## Results for films that contain arsenic: band gap and ionisation energy

The band gap and ionisation energy shown here for 7 films that contain arsenic come from HSE06 calculations run in VASP. All geometries were relaxed with PBE first, and the values here were calculated on those.

```
crystal	crystal structure	film	band gap (eV)	ionisation energy (eV)
Al4AsP3(11-20)	R3m	3.9 Å	2.954	6.438
In3AsP2(100)	I-4m2	8.5 Å	1.695	5.494
In2AsP(11-20)	R3m	8.6 Å	1.632	5.450
In2SbAs(11-20)	P3m1	6.8 Å	1.327	5.375
InAs(110)	zinc blende	6.5 Å	1.109	5.293
GaIn2Sb2As(11-20)	P3m1	9.0 Å	1.354	5.101
BaCd2As2(10-11)	P-3m1	7.1 Å	1.388	4.036
```

Among these, Al4AsP3(11-20) has the largest band gap (2.954 eV) and InAs(110) has the smallest band gap (1.109 eV). In most cases, the crystals with a higher ionisation energy also show a larger band gap. In2SbAs(11-20) doesn't follow this tendency: its ionisation energy is higher than that of BaCd2As2(10-11) (5.375 eV against 4.036 eV), yet its band gap is smaller (1.327 eV against 1.388 eV). The mean band gap is 2.094 eV across the 3 crystals that contain phosphorus, compared with 1.294 eV across the others.